For 11 films that contain sodium, we calculate the mean nearest-neighbour distance and band gap with PBE, running the calculations in GPAW, and collect the results in the table below.

| crystal | crystal structure | film | mean nearest-neighbour distance (Å) | band gap (eV) |
|---|---|---|---|---|
| NaBi(110) | P4/mmm | 12.2 Å | 3.3726 | 0.0 |
| NaSn2As2(11-20) | R-3m | 8.1 Å | 2.7445 | 0.0 |
| NaLaGa8(010) | C2/m | 8.9 Å | 2.7593 | 0.0 |
| NaMo3Se3(0001) | P6_3/m | 11.3 Å | 2.6600 | 0.0 |
| NaCoO2(11-20) | P6_3/mmc | 7.3 Å | 1.9728 | 0.0 |
| NaZnSb(100) | P4/nmm | 8.9 Å | 2.8469 | 0.2 |
| NaBiS2(100) | Fdd2 | 6.1 Å | 2.6531 | 0.9 |
| NaBiTe2(11-20) | R-3m | 4.5 Å | 2.9392 | 1.5 |
| Na2Se(110) | – | 10 Å, Na at the surface | 2.8919 | 2.0 |
| NaVO3(001) | C2/c | 8.4 Å | 1.8228 | 2.9 |
| Cs2RbNaI4(11-20) | – | 11 Å, Na at the surface | 3.4006 | 3.4 |

This set of crystals reveals no clear connection between the mean nearest-neighbour distance and the band gap. With a mean nearest-neighbour distance of 3.3726 Å against 3.4006 Å, NaBi(110) and Cs2RbNaI4(11-20) look alike, yet their band gaps differ clearly: 0.0 eV for NaBi(110), 3.4 eV for Cs2RbNaI4(11-20).